Calculations with PBE+D3(BJ) in GPAW 26.7.0 provided the band gaps for the 6 crystals of space group C2 that contain nitrogen in the following table. With PBE, the crystal structures had been relaxed prior to the calculations reported here. Mean atomic masses were obtained from the formulas, not from the calculations.

```
crystal         mean atomic mass (u)  band gap (eV)
AlGaN2O8                        21.1          4.251
Al2Ga4AsP2N3                    42.6          0.289
Al2Ga4As3P2N                    52.8          0.513
Al3Ga3In2As6N2                  62.3          0.000
Au4BrN3Cl2                      98.1          0.171
Au4Br2N3Cl                     102.5          0.000
```

On the whole, the band gap runs against the mean atomic mass, with a higher mean atomic mass usually accompanied by a smaller band gap. This does not hold for Al2Ga4As3P2N and Al2Ga4AsP2N3. The mean atomic mass of Al2Ga4As3P2N is higher (52.8 u against 42.6 u), while its band gap is larger (0.513 eV against 0.289 eV).